I ran 9 crystals with the fcc structure through VASP at the AM05 level. The table gives their Drude plasma energy, longitudinal speed of sound and transverse speed of sound.

| crystal | Drude plasma energy (eV) | longitudinal speed of sound (km/s) | transverse speed of sound (km/s) |
|---|---|---|---|
| Al | 12.38 | 7.0 | 3.71 |
| Rh | 10.27 | 6.5 | 3.75 |
| Ni | 7.32 | 6.3 | 3.38 |
| Ti | 6.01 | 5.9 | 2.83 |
| Pd | 7.50 | 4.7 | 2.10 |
| Ca | 4.21 | 4.2 | 2.30 |
| Pt | 8.95 | 4.2 | 1.78 |
| Ag | 9.22 | 3.9 | 1.81 |
| Au | 8.96 | 3.3 | 1.14 |

Longitudinal speed of sound and Drude plasma energy don't seem related here. Neither one tells you much about the other. The Drude plasma energy ranges from 4.21 eV for Ca to 12.38 eV for Al.